Calculated net spin moments per atom for crystals of space group P4/mmm

Calculated with r2SCAN+rVV10 in VASP: net spin moments per atom of 9 crystals of space group P4/mmm. Structures come from an earlier relaxation with PBE. The mean atomic mass is not a calculated result. It follows from the formula.

```
crystal,mean atomic mass (u),net moment per atom (μB)
Cr2CN,32.5,0.000
AlFeNi6,54.4,0.787
La2MnAl8,49.9,0.220
Ca2Mn2N,40.8,0.000
HfVSe4,90.9,0.342
Fe8Co7Ni,57.4,2.331
Mn2FePt9,160.1,1.159
Mn2FePd9,93.6,1.221
TaNbCo2,97.9,0.918
```

Sorting by mean atomic mass brings out a trend. A higher mean atomic mass generally means a larger net spin moment per atom. The tendency does not always hold. For TaNbCo2, the mean atomic mass is higher than for Fe8Co7Ni (97.9 u against 57.4 u), and still its net spin moment per atom is smaller (0.918 μB against 2.331 μB). Of the crystals listed, 4 contain iron. For them the net spin moment per atom averages 1.375 μB. The remaining crystals average 0.296 μB.